### Elastic constant C12 and density of crystals that contain germanium

The following table gives calculated values of elastic constant C12 and density for 11 crystals that contain germanium. All calculations used MACE-MPA-0 and were run in MACE 0.3.16.

```
crystal                C12 (GPa)  density (g/cm³)
Si2Ge (I-4m2)                 29            3.352
CuGeSbSe (R3m)                36            5.531
In2CdGeSb4 (I-42m)            37            5.442
HgGeSb2 (R3m)                 39            6.429
HfGe2SnO8 (I-4m2)             78            6.653
TiNiGe (half-Heusler)        103            6.546
RbLaGe2O6 (P4/mmm)           106            6.526
GaCo3Ge2 (P6/mmm)            109            7.784
Hf2Ge3SnO9 (P3m1)            110            6.432
Ir4SiGe3 (I4mm)              124           13.887
NbW4Si9Ge (I4mm)             184            9.204
```

The density is highest for Ir4SiGe3 and lowest for Si2Ge, at 13.887 g/cm³ and 3.352 g/cm³ respectively. A higher density mostly goes with a higher elastic constant C12 in this table. Compare HfGe2SnO8 and Hf2Ge3SnO9: the density is 6.653 g/cm³ for HfGe2SnO8 and 6.432 g/cm³ for Hf2Ge3SnO9, so HfGe2SnO8 has the higher density. Its elastic constant C12, however, is lower: 78 GPa against 110 GPa. The density hardly separates HgGeSb2 (6.429 g/cm³) from RbLaGe2O6 (6.526 g/cm³). The elastic constant C12 does: 39 GPa against 106 GPa.